**Reading a table of crystals of space group P-4m2 that contain phosphorus: mean nearest-neighbour distance and formation energy**

We begin with a table of 9 crystals of space group P-4m2 that contain phosphorus, giving the mean nearest-neighbour distance and formation energy of each as calculated with PBE in the program VASP.

| crystal | mean nearest-neighbour distance (Å) | formation energy (eV/atom) |
|---|---|---|
| Nb4Pd3P8 | 2.513 | -0.5264 |
| Mg2PCl | 2.562 | -0.6269 |
| Al4SbP2N | 2.281 | -0.4248 |
| Nb4Pt3P8 | 2.528 | -0.4746 |
| Nb4Ni3P8 | 2.397 | -0.6471 |
| Zr4Ni3P8 | 2.456 | -0.9861 |
| Ga4SbP2N | 2.310 | -0.1302 |
| Na2InCuP2 | 2.732 | -0.2688 |
| Hf4Ni3P8 | 2.449 | -0.9148 |

The mean nearest-neighbour distance does not follow the formation energy in any obvious way here. If we group together the 3 crystals that contain nickel, their formation energies average -0.8493 eV/atom. The other crystals average -0.4086 eV/atom.